Using the unnamed code with r2SCAN+D3(BJ)-ATM, we computed the bulk modulus and Young's modulus of 8 crystals that contain carbon. The results are listed in the table.

```
crystal            bulk modulus (GPa)  Young's modulus (GPa)
K2PdC2 (P-3m1)                  39.19                   43.6
ZrC (rock salt)                234.79                  419.1
TaC (zinc blende)              239.98                  242.5
Zr2CN (P4/mmm)                 252.78                  444.4
Zr3TaC4 (Pm-3m)                261.46                  471.9
TaC (P6_3/mmc)                 272.18                  196.6
ZrTaC2 (P4/mmm)                287.24                  507.4
ZrTa3C4 (Pm-3m)                316.68                  559.6
```

The highest Young's modulus in the table was found for ZrTa3C4, at 559.6 GPa, while the lowest Young's modulus was that of K2PdC2, at 43.6 GPa. Crystals with a higher Young's modulus tended to have a higher bulk modulus as well. The trend was broken by ZrC and TaC (P6_3/mmc): although the Young's modulus of ZrC (419.1 GPa) was higher than that of TaC (P6_3/mmc) (196.6 GPa), its bulk modulus (234.79 GPa) was lower than that of TaC (P6_3/mmc) (272.18 GPa). Averaged over the 5 crystals that contain zirconium, the Young's modulus was 480.5 GPa. For the other crystals it was 160.9 GPa.